Point defects in crystals that contain germanium: maximum shift of a host atom, defect formation energy and outward shift of the neighbours

The table below holds 12 point defects in crystals that contain germanium. Its columns give the maximum shift of a host atom, defect formation energy and outward shift of the neighbours. The values come from calculations with PET-OMat-S in UPET.

```
crystal,crystal structure,defect,max. shift of a host atom (Å),defect formation energy (eV),mean outward shift of neighbours (Å)
Si2Ge,I-4m2,"Ge vacancy, cell of 29 atoms",0.48,3.505,-0.41
SiGe,P3m1,"Ge vacancy (next to 1 Ge and 3 Si), cell of 31 atoms",0.49,3.132,-0.15
Si10GeSn,Cm,"Si vacancy (site 1 of 10), cell of 35 atoms",0.51,2.505,-0.29
Ge,P6_3/mmc,"Ge vacancy, cell of 47 atoms",0.37,2.435,-0.34
Si4GeSnC4,P3m1,"Ge-on-Si antisite (site 2 of 4), cell of 30 atoms",0.09,0.959,0.08
GeSb2Te4,–,"Sb vacancy (site 1 of 2), sheet, cell of 27 atoms",0.55,0.590,-0.07
SiGe11,P3m1,"Si-on-Ge antisite (site 7 of 11), cell of 36 atoms",0.05,-0.024,-0.04
Si4Ge,Imma,"Si-on-Ge antisite, cell of 30 atoms",0.04,-0.076,-0.04
GeC,–,"C-on-Ge antisite, sheet, cell of 32 atoms",0.35,-0.355,-0.35
Ni4Si3Ge,Pm,"Si-on-Ge antisite, cell of 32 atoms",0.08,-0.427,-0.05
WSiGe,Fmm2,"Si-on-Ge antisite (next to 1 Ge, 4 Si and 5 W), cell of 27 atoms",0.03,-0.637,-0.03
Ge2SiN4,Cc,"Si-on-Ge antisite (site 2 of 2), cell of 28 atoms",0.10,-2.292,-0.10
```

A larger outward shift of the neighbours usually means a smaller maximum shift of a host atom in this table. The link is a tendency, not an exact one. The Sb vacancy in GeSb2Te4 and the C-on-Ge antisite in GeC do not fit the tendency. The Sb vacancy in GeSb2Te4 has a larger outward shift of the neighbours (-0.07 Å, against -0.35 Å for the C-on-Ge antisite in GeC). Its maximum shift of a host atom is larger all the same (0.55 Å, against 0.35 Å). Likewise, compare the Ge-on-Si antisite in Si4GeSnC4 with the Si-on-Ge antisite in Si4Ge. The outward shift of the neighbours of the Ge-on-Si antisite in Si4GeSnC4 is 0.08 Å, and that of the Si-on-Ge antisite in Si4Ge is -0.04 Å. The larger outward shift of the neighbours belongs to the Ge-on-Si antisite in Si4GeSnC4. The maximum shift of a host atom of the Ge-on-Si antisite in Si4GeSnC4 is nevertheless larger, with 0.09 Å against 0.04 Å. We treat only neutral defects. The energies assume atoms come from or go to the pure elements.